Computed values of band gaps for crystals of space group Pm that contain sulfur

For 13 crystals of space group Pm that contain sulfur, the band gaps were calculated with LDA (VWN) using FLEUR. The results are collected in the following table. The geometries were not relaxed in these calculations but taken from an earlier relaxation with rev-vdW-DF2. The mean atomic mass is not a product of the calculations. It is fixed by the chemical formula.

```
crystal      mean atomic mass (u)  band gap (eV)
Ge4Te2SeS                   82.09          0.496
W3MoSe3S5                   87.06          0.872
Ge3PbTe3S                  104.99          0.337
Ge4Se3S                     69.94          0.704
Re4Te5SeS2                 127.16          0.000
Mn2TeSeS2                   63.43          0.000
Pt2Te2SeS                  126.07          0.000
Ge4TeSeS2                   70.15          0.526
W3MoTeSe2S5                 91.11          0.789
MgPbSeS                     85.63          0.000
Ge7SnSe6S2                  72.82          0.551
Sn4Se3S                     92.98          0.535
Ge4TeSe2S                   76.02          0.510
```

For these crystals, knowing the band gap gives little indication of the mean atomic mass.